Using LAK in VASP, we computed the electron affinity, ionisation energy and band gap of 6 sheets that contain tin. The table summarizes what came out. Before these calculations, all structures had been relaxed with rev-vdW-DF2.

```
crystal             form  electron affinity (eV)  ionisation energy (eV)  band gap (eV)
ZrSnS4          2 layers                    6.18                   7.032            0.9
PtSn3Se8    single layer                    4.77                   6.143            1.4
SnSb2Te4        2 layers                    4.03                   4.490            0.5
SnSe            4 layers                    3.30                   4.466            1.2
GeSnSb4Te8      2 layers                    4.07                   4.437            0.4
Sn2SeS          2 layers                    3.20                   4.343            1.1
```

The electron affinity spans a range from 3.20 eV for Sn2SeS up to 6.18 eV for ZrSnS4. Sorting by electron affinity and by ionisation energy gives broadly similar orders, since crystals with a larger electron affinity tend to have a higher ionisation energy. GeSnSb4Te8 and SnSb2Te4 go against this tendency. The electron affinity of GeSnSb4Te8 (4.07 eV) is larger than that of SnSb2Te4 (4.03 eV), yet its ionisation energy (4.437 eV) is lower than the ionisation energy of SnSb2Te4 (4.490 eV). The 3 crystals that contain selenium have a mean electron affinity of 3.76 eV. The others average 4.76 eV.